## Calculated formation energy, density and mean nearest-neighbour distance of crystals that contain boron

In this example, 10 crystals that contain boron are compared. Their formation energy, density and mean nearest-neighbour distance were calculated with r2SCAN+rVV10, using the unnamed plane-wave code. The mean atomic mass is not calculated in the same way as the other columns. It is obtained from the formula alone.

```
crystal	formation energy (eV/atom)	mean atomic mass (u)	density (g/cm³)	mean nearest-neighbour distance (Å)
InB5P6 (Amm2)	0.208	29.6	2.767	1.899
Al2B4PN5 (Cm)	-0.862	16.5	2.289	1.545
MgB2 (P6/mmm)	-0.186	15.3	2.671	2.010
AlB5PN5 (P3m1)	-0.569	15.2	2.526	1.624
Pd2B (I4/mcm)	-0.099	74.5	10.654	2.321
GaB5PN5 (P3m1)	-0.462	18.7	3.104	1.635
GaB2As2P (Amm2)	0.272	45.4	3.768	1.974
CrB4 (Immm)	-0.274	19.0	4.310	1.795
InB5PN5 (P3m1)	-0.226	22.5	3.547	1.687
AlB5As2N4 (P3m1)	0.060	23.9	3.622	1.760
```

It can be seen that mean nearest-neighbour distance and formation energy mostly rise together: the crystals with a larger mean nearest-neighbour distance usually have a higher formation energy. Not all crystals follow the trend, as MgB2 and InB5P6 show. The mean nearest-neighbour distance is larger for MgB2 (2.010 Å versus 1.899 Å), but the formation energy of MgB2, -0.186 eV/atom, is lower than that of InB5P6, 0.208 eV/atom. For Pd2B, the mean nearest-neighbour distance is largest in the table, at 2.321 Å. For Al2B4PN5, it is smallest, at 1.545 Å.